Shown below are 11 films with (010) faces with their surface energy and mean nearest-neighbour distance. All values were calculated with PET-OMat-S using UPET.

| crystal | crystal structure | film | surface energy (J/m²) | mean nearest-neighbour distance (Å) |
|---|---|---|---|---|
| ScInN2(010) | C2/m | 4.8 Å | 2.086 | 2.20 |
| FeNi(010) | Cmmm | 21.5 Å | 2.365 | 2.49 |
| KSb(010) | P2_1/c | 14.2 Å | 0.238 | 3.21 |
| Sc3AlInN5(010) | Imm2 | 6.7 Å | 0.935 | 2.17 |
| Fe3NiSi2(010) | Amm2 | 3.9 Å | 1.501 | 2.36 |
| Zr3Ru2WSi3(010) | Amm2 | 11.9 Å | 2.258 | 2.57 |
| Si4GeC(010) | Imm2 | 5.5 Å | 1.333 | 2.14 |
| NbAl6W(010) | C2/m | 3.9 Å | 1.791 | 2.60 |
| VCoSi(010) | Pnma | 5.3 Å | 2.813 | 2.30 |
| AlGa2N3(010) | Imm2 | 18.9 Å | 1.744 | 1.91 |
| GeSnN2(010) | Ima2 | 11.7 Å | 0.959 | 1.94 |

Of the crystals in the table, VCoSi(010) has the highest surface energy at 2.813 J/m², and KSb(010) has the lowest, at 0.238 J/m². The mean nearest-neighbour distance does not follow the surface energy in any clear way for these crystals.